The density and mean nearest-neighbour distance of 10 crystals of space group Pmm2 were calculated with MACE-MPA-0. The program was MACE 0.3.16. The results are in the table. The mean atomic mass is not a calculated result. It follows from the formula.

```
crystal      density (g/cm³)  mean nearest-neighbour distance (Å)  mean atomic mass (u)
Si7Sn                   2.96                                 2.40                    39
Al3Ga3AsP5              3.39                                 2.39                    43
KInSO                   3.39                                 2.35                    50
Si6GeC5                 3.52                                 1.94                    25
SnC7                    5.52                                 1.65                    25
Mg2CdPb                 6.28                                 3.14                    92
TaSiC2                  8.46                                 1.80                    58
Mn2FeCo                 8.81                                 2.44                    56
Co2AgSn                 9.50                                 2.63                    86
CuAg2Pd3Sn2            10.20                                 2.83                   104
```

The mean nearest-neighbour distance and the mean atomic mass mostly rise together. A crystal with a larger mean nearest-neighbour distance usually has a higher mean atomic mass. The trend fails for Si7Sn and TaSiC2. Their mean nearest-neighbour distance values are 2.40 Å and 1.80 Å. Their mean atomic mass values are 39 u and 58 u. The mean atomic mass of Si7Sn is lower, although its mean nearest-neighbour distance is larger. Mg2CdPb has the largest mean nearest-neighbour distance in the table, 3.14 Å. The smallest mean nearest-neighbour distance belongs to SnC7, with 1.65 Å.